## Calculated surface energy, ionisation energy, band gap and electron affinity of films that contain hydrogen

For 11 films that contain hydrogen, the surface energy, ionisation energy, band gap and electron affinity were calculated with r2SCAN. The program used was VASP 6.6.1. The table below shows the results.

| crystal | crystal structure | film | surface energy (J/m²) | ionisation energy (eV) | band gap (eV) | electron affinity (eV) |
|---|---|---|---|---|---|---|
| NaH(001) | rock salt | 16.8 Å | 0.256 | 4.4 | 3.85 | 0.581 |
| CaH2(010) | Pnma | 8.9 Å | 0.731 | 4.7 | 3.77 | 0.925 |
| SrH2(001) | Pnma | 7.2 Å | 0.597 | 4.7 | 3.58 | 1.107 |
| Li4HN(001) | I4_1/a | 12.3 Å | 0.897 | 2.4 | 1.21 | 1.220 |
| SrHBr(100) | P4/nmm | 6.3 Å | 0.557 | 5.5 | 4.26 | 1.241 |
| NaHS(110) | P2_1/m | 8.7 Å | 0.177 | 5.3 | 3.92 | 1.347 |
| H4BrN(110) | P-43m | 11.2 Å | 0.206 | 5.9 | 4.40 | 1.460 |
| BaH2(100) | Pnma | 13.3 Å | 0.430 | 5.0 | 3.25 | 1.711 |
| Li4PH(001) | I4_1/a | 12.1 Å | 0.729 | 3.5 | 1.70 | 1.785 |
| PbHBrO(100) | Pnma | 7.3 Å | 0.356 | 6.8 | 3.33 | 3.432 |
| CdHClO(11-20) | P6_3mc | 3.7 Å | 0.388 | 7.8 | 4.02 | 3.808 |

Of all crystals in the table, H4BrN(110) has the largest band gap and Li4HN(001) the smallest. The band gap and the ionisation energy tend to rise together: a larger band gap usually goes with a higher ionisation energy. The tendency does not hold for NaH(001) and BaH2(100). For NaH(001), the band gap is 3.85 eV and the ionisation energy is 4.4 eV. For BaH2(100), they are 3.25 eV and 5.0 eV. So NaH(001) has the larger band gap but the lower ionisation energy.